For 14 crystals of space group Pmm2 we computed the maximum zone-centre phonon frequency without LO shift, formation energy and minimum optical phonon frequency with PBEsol in the unnamed plane-wave code, and the results are collected in the table.

```json
[
  {"crystal": "Ta2NbSbO10", "max. phonon at Γ, no LO shift (cm⁻¹)": 861, "formation energy (eV/atom)": -2.3820, "min. optical phonon at Γ (cm⁻¹)": 34},
  {"crystal": "Ca2LaTaO6", "max. phonon at Γ, no LO shift (cm⁻¹)": 811, "formation energy (eV/atom)": -2.9707, "min. optical phonon at Γ (cm⁻¹)": -145},
  {"crystal": "CaZrTiPbO6", "max. phonon at Γ, no LO shift (cm⁻¹)": 790, "formation energy (eV/atom)": -2.8372, "min. optical phonon at Γ (cm⁻¹)": 43},
  {"crystal": "CaTi2PbO6", "max. phonon at Γ, no LO shift (cm⁻¹)": 749, "formation energy (eV/atom)": -2.7966, "min. optical phonon at Γ (cm⁻¹)": 81},
  {"crystal": "TiNb3N4", "max. phonon at Γ, no LO shift (cm⁻¹)": 678, "formation energy (eV/atom)": -1.4480, "min. optical phonon at Γ (cm⁻¹)": 181},
  {"crystal": "TaMoN2", "max. phonon at Γ, no LO shift (cm⁻¹)": 621, "formation energy (eV/atom)": -0.9231, "min. optical phonon at Γ (cm⁻¹)": 176},
  {"crystal": "Ga4SbAs2N", "max. phonon at Γ, no LO shift (cm⁻¹)": 541, "formation energy (eV/atom)": -0.1519, "min. optical phonon at Γ (cm⁻¹)": 53},
  {"crystal": "GaSbAsN", "max. phonon at Γ, no LO shift (cm⁻¹)": 437, "formation energy (eV/atom)": 0.2100, "min. optical phonon at Γ (cm⁻¹)": 84},
  {"crystal": "NiPdSi2", "max. phonon at Γ, no LO shift (cm⁻¹)": 390, "formation energy (eV/atom)": -0.5263, "min. optical phonon at Γ (cm⁻¹)": 151},
  {"crystal": "Ga4SbAs2P", "max. phonon at Γ, no LO shift (cm⁻¹)": 349, "formation energy (eV/atom)": -0.2666, "min. optical phonon at Γ (cm⁻¹)": 55},
  {"crystal": "Zn4SeS3", "max. phonon at Γ, no LO shift (cm⁻¹)": 328, "formation energy (eV/atom)": -0.7843, "min. optical phonon at Γ (cm⁻¹)": 67},
  {"crystal": "SrCaPI", "max. phonon at Γ, no LO shift (cm⁻¹)": 295, "formation energy (eV/atom)": -1.1551, "min. optical phonon at Γ (cm⁻¹)": 33},
  {"crystal": "CdAg5Sn2", "max. phonon at Γ, no LO shift (cm⁻¹)": 159, "formation energy (eV/atom)": -0.0354, "min. optical phonon at Γ (cm⁻¹)": 50},
  {"crystal": "SnPbTeS", "max. phonon at Γ, no LO shift (cm⁻¹)": 148, "formation energy (eV/atom)": -0.3498, "min. optical phonon at Γ (cm⁻¹)": -115}
]
```

The highest formation energy belongs to GaSbAsN (0.2100 eV/atom), the lowest formation energy to Ca2LaTaO6 (-2.9707 eV/atom). There is a tendency in the table: a higher formation energy mostly comes with a lower maximum zone-centre phonon frequency without LO shift. An example that breaks the trend is Ga4SbAs2N, which has a higher formation energy than SrCaPI (-0.1519 eV/atom and -1.1551 eV/atom) but a maximum zone-centre phonon frequency without LO shift that is higher (541 cm⁻¹ and 295 cm⁻¹).

In the phonon table, a negative frequency stands for an imaginary one. Where one appears, the structure is not stable in this form. Calculations of this kind do not tell us whether all of these crystals can actually be made. Some of them exist only on paper.